## Maximum zone-centre phonon frequency without LO shift and formation energy of crystals of space group Pnnm

For 6 crystals of space group Pnnm, the maximum zone-centre phonon frequency without LO shift and formation energy were calculated with PBEsol, using VASP. The results are given in the following table.

```
crystal,"max. phonon at Γ, no LO shift (cm⁻¹)",formation energy (eV/atom)
CoB4,915.88,-0.104
CuAuSn2,216.15,-0.144
PtAs2,284.04,-0.508
InS,317.86,-0.533
GaS,388.15,-0.596
AlS,493.94,-0.812
```

A plot of the formation energy against the maximum zone-centre phonon frequency without LO shift for these crystals would show no clear trend. The formation energy grows at each step of the series AlS -0.812 eV/atom, GaS -0.596 eV/atom, InS -0.533 eV/atom, in which one element descends its group.